Crystals of four elements and their calculated maximum atomic spin moment and formation energy

Gathered in the table are 8 crystals of four elements, together with their maximum atomic spin moment and formation energy as calculated with SIESTA 5.4.2 using RPBE. The mean atomic mass given in the table is not a calculated result but follows directly from the chemical formula.

| crystal | structure | max. spin moment of an atom (μB) | formation energy (eV/atom) | mean atomic mass (u) |
|---|---|---|---|---|
| Ti2MnCdO6 | R-3 | 4.48 | -2.3154 | 36 |
| HfNbV2O8 | P2 | 1.56 | -2.5701 | 42 |
| ZrRuPb2O6 | P4mm | 1.31 | -1.7011 | 70 |
| HfTiV2O8 | P2 | 1.11 | -2.6465 | 38 |
| Co2Ni2PtSi3 | Pm | 0.99 | -0.2459 | 64 |
| Cs2BaTiS4 | P-3m1 | 0.76 | -1.3439 | 72 |
| Zr3CoPd2Ge3 | Amm2 | 0.69 | -0.7426 | 85 |
| Rb4CuPBr3 | P-6m2 | 0.00 | -1.2795 | 75 |

The data suggest that the formation energy is generally higher in crystals whose mean atomic mass is higher. One departure from the trend concerns Cs2BaTiS4 and Co2Ni2PtSi3. Although the mean atomic mass of Cs2BaTiS4 is higher, at 72 u compared with 64 u, its formation energy is lower, -1.3439 eV/atom against -0.2459 eV/atom.